The data set covers 6 crystals that contain niobium. Their density, minimum direct gap and volume per atom are computed values, from RPBE calculations run in GPAW. Unlike the other columns, the mean atomic mass comes straight from the composition and involves no calculation of the crystal.

| crystal | density (g/cm³) | minimum direct gap (eV) | volume per atom (Å³) | mean atomic mass (u) |
|---|---|---|---|---|
| K2TaNbO6 (P4/mmm) | 5.575 | 1.91 | 13.3 | 45 |
| K2TaNbO6 (Fm-3m) | 5.576 | 1.77 | 13.3 | 45 |
| LaNbO4 (P-4m2) | 6.197 | 2.05 | 13.2 | 49 |
| LiNbO3 (R3c) | 4.359 | 3.67 | 11.3 | 30 |
| ScNbO4 (P-4m2) | 5.034 | 2.12 | 11.1 | 34 |
| NbAlO4 (P-4m2) | 4.929 | 2.17 | 10.3 | 31 |

There is a broad tendency for a larger minimum direct gap to go with a smaller volume per atom. LiNbO3 and ScNbO4 go against this tendency. The minimum direct gap of LiNbO3 is larger (3.67 eV compared with 2.12 eV), but its volume per atom, at 11.3 Å³, is larger than the 11.1 Å³ of ScNbO4.